Worked example: longitudinal speed of sound and volume per atom of crystals with the Heusler structure

We start from 8 crystals with the Heusler structure. For each of them the table gives the longitudinal speed of sound and volume per atom, calculated at the LDA level with SIESTA 5.4.2.

| crystal | longitudinal speed of sound (km/s) | volume per atom (Å³) |
|---|---|---|
| NaLi2Pb | 3.2 | 19.928 |
| Hf2CoPd | 4.2 | 15.883 |
| LiIn2Rh | 4.4 | 16.266 |
| MgNi2Sn | 5.3 | 13.740 |
| Ga2CoRu | 5.8 | 12.266 |
| Ga2RhRu | 5.8 | 13.147 |
| TiAlCu2 | 6.2 | 12.822 |
| Al2CoCu | 6.5 | 11.691 |

No crystal in the table exceeds NaLi2Pb in volume per atom (19.928 Å³), and none falls below Al2CoCu (11.691 Å³). In most cases, the crystal with the higher longitudinal speed of sound has the smaller volume per atom. A counterexample is found in LiIn2Rh and Hf2CoPd: 4.4 km/s against 4.2 km/s in longitudinal speed of sound, so LiIn2Rh has the higher longitudinal speed of sound, but 16.266 Å³ against 15.883 Å³ in volume per atom, so its volume per atom is larger.